# Results for crystals of four elements: effective hole mass and band gap

For 12 crystals of four elements, the effective hole mass and band gap were calculated with LDA using CP2K, and the results are collected in the table below. Before these calculations, all structures were relaxed using PBE. Unlike the other columns, the mean atomic mass was not calculated. It is fixed by the formula of each crystal.

| crystal | structure | hole mass (mₑ) | band gap (eV) | mean atomic mass (u) |
|---|---|---|---|---|
| Zn2Cd4Se3S3 | P3m1 | 0.19 | 0.3 | 76.1 |
| MgPbSeS | R3m | 0.25 | 0.7 | 85.6 |
| MgZn4Se4S | R3m | 0.26 | 1.1 | 63.4 |
| Al4GaIn2P7 | Imm2 | 0.35 | 1.3 | 44.6 |
| YSc2In2N5 | R3m | 0.41 | 1.1 | 47.8 |
| Sc3AlInN5 | R3m | 0.60 | 0.8 | 34.7 |
| Zn2SiGeN4 | Pc | 1.10 | 2.6 | 35.9 |
| LaYCdO4 | I4mm | 1.14 | 0.6 | 57.7 |
| RbKMnF4 | I4mm | 1.25 | 1.3 | 36.5 |
| KLaZr2O6 | Amm2 | 1.37 | 3.1 | 45.6 |
| Mg2SiGeN4 | Pc | 1.47 | 3.2 | 25.7 |
| ScAlBi2O6 | R3 | 2.62 | 2.9 | 58.6 |

Crystals with a larger effective hole mass tend to have a larger band gap as well, although the trend is not perfect. Compare LaYCdO4 with Al4GaIn2P7: LaYCdO4 has the larger effective hole mass (1.14 mₑ against 0.35 mₑ) but the smaller band gap (0.6 eV against 1.3 eV). At the top of the range for band gap is Mg2SiGeN4, with 3.2 eV. At the bottom is Zn2Cd4Se3S3, with 0.3 eV.